**Gap between filled and empty levels and maximum atomic spin moment of point defects in crystals that contain bismuth**

With HSE06 in VASP, the gap between filled and empty levels and maximum atomic spin moment were calculated for 9 point defects in crystals that contain bismuth. The table collects the results. These calculations start from structures that had already been relaxed with PBE.

```
crystal     crystal structure                                                               defect  gap between filled and empty levels (eV)  max. spin moment of an atom (μB)
Rb2Mg2BiSb               P4mm                                           Na-doped, cell of 24 atoms                                       0.2                              0.23
BiSbTe3                     –                           Te-on-Bi antisite, sheet, cell of 35 atoms                                       0.0                              0.08
TlBiTe2                  R-3m                                           Zn-doped, cell of 28 atoms                                       0.0                              0.19
LaFe2BiO6                  R3                                           Co-doped, cell of 30 atoms                                       2.2                              4.13
LaBiI6                      –                                  Bi vacancy, sheet, cell of 31 atoms                                       1.7                              0.33
KBiS2                    R-3m                                           Cl-doped, cell of 28 atoms                                       0.0                              0.07
Bi2Te3                      –                                    Sb-doped, sheet, cell of 35 atoms                                       0.3                              0.21
KBiTe2                   R-3m  P-doped, −0.8% biaxial strain in the (0001) plane, cell of 28 atoms                                       0.2                              0.13
K2AgBi                   Cmcm                                                               25% Ge                                       0.7                              0.25
```

The 4 crystals that contain tellurium have a mean gap between filled and empty levels of 0.1 eV. For the others, the mean is 1.0 eV. A larger maximum atomic spin moment usually goes with a larger gap between filled and empty levels in this table, with some exceptions. Not every pair follows this. Na-doped Rb2Mg2BiSb has a larger maximum atomic spin moment than Sb-doped Bi2Te3, 0.23 μB against 0.21 μB, yet its gap between filled and empty levels is smaller: 0.2 eV against 0.3 eV.